Point defects in crystals that contain silicon compared by maximum shift of a host atom and outward shift of the neighbours

Calculations with PBEsol in Quantum ESPRESSO 7.5 supplied the maximum shift of a host atom and outward shift of the neighbours shown for the 10 point defects in crystals that contain silicon in this table.

\begin{tabular}{lrrrr}
\hline
crystal & crystal structure & defect & max. shift of a host atom (Å) & mean outward shift of neighbours (Å) \\
\hline
HfSi & Pnma & Si vacancy, cell of 31 atoms & 0.109 & 0.0 \\
ZrSi3O8 & P3 & O vacancy (site 3 of 4), cell of 35 atoms & 0.432 & -0.4 \\
SiGe2C & P-4m2 & Si-on-C antisite, cell of 32 atoms & 0.310 & 0.3 \\
Si3Ge5 & R3m & Si vacancy (site 5 of 6), cell of 47 atoms & 1.150 & -0.5 \\
Si9Ge3N16 & P1 & Ge-on-Si antisite (site 4 of 9), cell of 28 atoms & 0.092 & 0.1 \\
HfTiSi2O8 & P3 & O vacancy (site 4 of 4), cell of 35 atoms & 0.399 & -0.3 \\
Si7Sn5 & Cm & Si vacancy (site 5 of 7), cell of 23 atoms & 0.731 & -0.3 \\
Ti2SiGe & Pmmm & Si vacancy, cell of 31 atoms & 0.100 & 0.0 \\
ZrTiSi4 & Amm2 & Si vacancy (site 1 of 4), cell of 29 atoms & 0.251 & 0.0 \\
Si3Ge3N8 & Pm & Ge vacancy (site 2 of 3), cell of 27 atoms & 0.200 & 0.0 \\
\hline
\end{tabular}

Of the crystals in the table, the Si vacancy in Si3Ge5 has the largest maximum shift of a host atom, at 1.150 Å, and the Ge-on-Si antisite in Si9Ge3N16 has the smallest, at 0.092 Å. There is a broad tendency for the outward shift of the neighbours to move opposite to the maximum shift of a host atom, so that a larger maximum shift of a host atom mostly comes with a smaller outward shift of the neighbours. Compare the Si-on-C antisite in SiGe2C with the Si vacancy in Ti2SiGe. The former has the larger maximum shift of a host atom, 0.310 Å against 0.100 Å, but its outward shift of the neighbours is larger, 0.3 Å against 0.0 Å.